# Computed density, mean nearest-neighbour distance and minimum direct gap for crystals that contain tellurium

For 10 crystals that contain tellurium, the table gives density, mean nearest-neighbour distance and minimum direct gap as calculated with HSE06+D3 in VASP 6.6.1. Only the formula is needed for the mean atomic mass, so this column is not a calculated result.

| crystal | structure | density (g/cm³) | mean nearest-neighbour distance (Å) | mean atomic mass (u) | minimum direct gap (eV) |
|---|---|---|---|---|---|
| Sb2Te2Se | C2/m | 6.3 | 2.9066 | 116 | 0.42 |
| Bi2Sb2Te3S3 | Pm | 6.3 | 2.7494 | 114 | 0.57 |
| Sb2TeSe2 | R3m | 6.2 | 2.8878 | 106 | 0.65 |
| Sc2Sb2Te3Se3 | Pm | 5.6 | 2.7076 | 95 | 0.76 |
| P2Te2Se | R-3m | 5.6 | 2.6740 | 79 | 0.77 |
| Al2TeSe | P3m1 | 3.8 | 2.5423 | 65 | 2.30 |
| TeH3C4 | P2_1/c | 2.6 | 1.2401 | 22 | 2.85 |
| TeH4CN2 | P2_1/c | 2.4 | 1.1883 | 21 | 4.26 |
| TeH5C9ClO | P-1 | 2.3 | 1.2845 | 17 | 1.58 |
| TeH5C5N3 | P-1 | 2.2 | 1.2069 | 17 | 2.09 |

The mean nearest-neighbour distance is largest for Sb2Te2Se (2.9066 Å) and smallest for TeH4CN2 (1.1883 Å). As a rule, a larger minimum direct gap goes with a smaller mean nearest-neighbour distance in this table. Against the trend, the mean nearest-neighbour distance of Sb2TeSe2 (2.8878 Å) is larger than that of Bi2Sb2Te3S3 (2.7494 Å), even though the minimum direct gap of Sb2TeSe2 is larger, 0.65 eV against 0.57 eV. Caution: some of these crystals exist only on paper, and calculations like these cannot tell whether all of them can be made.